This table contains 15 crystals of three elements. For each, the Fermi velocity and degree of spin polarisation near the Fermi level were calculated with PBEsol in FLEUR. Structural relaxation was done in advance, with PBE.

| crystal | mean Fermi velocity (×10⁵ m/s) | degree of spin polarisation (%) |
|---|---|---|
| NbVC2 (P-6m2) | 2.8 | 0.89 |
| MnFeCo2 (Immm) | 2.7 | 1.94 |
| Mn2NF (R-3m) | 2.7 | 7.71 |
| MnFeNi2 (C2/m) | 2.2 | 8.77 |
| Al2CoNi (P4/mmm) | 4.6 | 16.09 |
| VWN2 (P4/mmm) | 4.2 | 20.39 |
| CrMoC2 (P4/mmm) | 3.4 | 22.37 |
| MnFeNi2 (I-4m2) | 2.8 | 28.06 |
| MnNi2Pt (C2/m) | 2.5 | 46.88 |
| Al2FeRu (P4/mmm) | 3.5 | 48.18 |
| HfCrC2 (R-3m) | 2.8 | 52.54 |
| CoCuPt (P3m1) | 3.6 | 62.69 |
| Co2NiCu (P-6m2) | 3.1 | 64.68 |
| Co2PdPt (Pmmm) | 2.8 | 70.56 |
| FeCoNi (Imm2) | 2.5 | 70.85 |

The table shows no clear relation between the degree of spin polarisation near the Fermi level and the Fermi velocity. The degree of spin polarisation near the Fermi level is highest for FeCoNi, at 70.85 %, and lowest for NbVC2, at 0.89 %. Splitting the table gives 3 crystals that contain platinum, with a mean degree of spin polarisation near the Fermi level of 60.04 %. The other crystals average 28.54 %.